Films with (11-20) faces: ionisation energy, band gap, surface energy and electron affinity

Each of the 9 films with (11-20) faces in the table was calculated with r2SCAN using GPAW, and the columns give their ionisation energy, band gap, surface energy and electron affinity.

| crystal | crystal structure | film | ionisation energy (eV) | band gap (eV) | surface energy (J/m²) | electron affinity (eV) |
|---|---|---|---|---|---|---|
| Zn2BeS3(11-20) | P3m1 | 3.7 Å | 6.646 | 3.94 | 0.4 | 2.711 |
| PbSbAsO6(11-20) | P312 | 5.2 Å | 6.922 | 3.59 | 0.7 | 3.330 |
| Zn4SeS3(11-20) | P3m1 | 3.8 Å | 6.468 | 3.55 | 0.4 | 2.919 |
| YH2Cl(11-20) | P6/mmm | 7.6 Å | 5.474 | 2.30 | 0.5 | 3.178 |
| ZnHgS2(11-20) | R3m | 7.9 Å | 6.127 | 1.77 | 0.3 | 4.356 |
| ZnHgSe2(11-20) | R3m | 6.2 Å | 5.769 | 1.54 | 0.3 | 4.229 |
| InAs(11-20) | wurtzite | 8.6 Å | 5.339 | 1.39 | 0.5 | 3.949 |
| AlIn2Sb3(11-20) | P3m1 | 9.1 Å | 4.922 | 1.08 | 0.5 | 3.839 |
| ZnGeN2(11-20) | R3m | 4.8 Å | 5.761 | 0.78 | 1.5 | 4.985 |

The largest band gap in the table belongs to Zn2BeS3(11-20) (3.94 eV), the smallest to ZnGeN2(11-20) (0.78 eV). Crystals with a higher ionisation energy tend to have a larger band gap as well, although the trend is not without exceptions. ZnHgSe2(11-20) and YH2Cl(11-20) show that the rule can fail. The ionisation energy is higher for ZnHgSe2(11-20) (5.769 eV) than for YH2Cl(11-20) (5.474 eV), whereas the band gap is smaller for ZnHgSe2(11-20) (1.54 eV) than for YH2Cl(11-20) (2.30 eV). If we separate the 3 crystals that contain sulfur from the others, their mean band gap is 3.09 eV against 1.78 eV.